Below are 11 crystals of space group F-43m with their Debye temperature and bulk modulus. The values come from calculations with PBE, run in VASP.

| crystal | elastic Debye temperature (K) | bulk modulus (GPa) |
|---|---|---|
| Na2CdSi | 242 | 33 |
| CsLiCrO4 | 251 | 34 |
| KNaGeF6 | 322 | 33 |
| Al5AuS8 | 379 | 87 |
| MgIn4CdO8 | 395 | 128 |
| Sc2ZnN2F2 | 433 | 98 |
| MgZnRh4O8 | 435 | 172 |
| TaMnAlCo | 487 | 211 |
| SiGeO4 | 518 | 127 |
| Be5Au | 635 | 140 |
| Be5Pd | 824 | 147 |

Crystals with a higher bulk modulus mostly have a higher Debye temperature too. Compare MgZnRh4O8 and SiGeO4. The bulk modulus is higher for MgZnRh4O8 (172 GPa) than for SiGeO4 (127 GPa). The Debye temperature is lower for MgZnRh4O8 (435 K) than for SiGeO4 (518 K). TaMnAlCo and Be5Au likewise do not follow the tendency. With 211 GPa, the bulk modulus of TaMnAlCo is higher than the 140 GPa of Be5Au. Its Debye temperature of 487 K is nonetheless lower than 635 K.